Below are density of states near the Fermi level and substitution energy of 7 nitrogen-doped crystals that contain carbon, all computed with r2SCAN using VASP 6.6.1.

| crystal | crystal structure | defect | DOS within 0.4 eV of the Fermi level (states/eV per atom) | substitution energy (eV) |
|---|---|---|---|---|
| Si2GeC | Pmm2 | N-doped, cell of 32 atoms | 0.194 | 0.2 |
| HfTa2C3 | Immm | N-doped, cell of 30 atoms | 0.261 | −1.2 |
| GeC | rock salt | N-doped, cell of 32 atoms | 0.286 | −2.0 |
| NbWSi2C4 | P3m1 | N-doped, cell of 32 atoms | 0.302 | −1.6 |
| Nb2Si3C5 | P3m1 | N-doped, cell of 40 atoms | 0.314 | −2.0 |
| Ti2AlC | P6_3/mmc | N-doped, cell of 32 atoms | 0.369 | −2.1 |
| Sc2C | CdI2 type | N-doped, cell of 27 atoms | 0.763 | −2.5 |

Where the density of states near the Fermi level is higher, the substitution energy is usually lower. An exception: N-doped NbWSi2C4 has the higher density of states near the Fermi level (0.302 states/eV per atom against 0.286 states/eV per atom for N-doped GeC) but a higher substitution energy (−1.6 eV against −2.0 eV).

The 3 crystals that contain silicon have a mean substitution energy of −1.1 eV, the others one of −1.9 eV. N-doped Si2GeC shows the highest substitution energy here (0.2 eV), while N-doped Sc2C shows the lowest (−2.5 eV).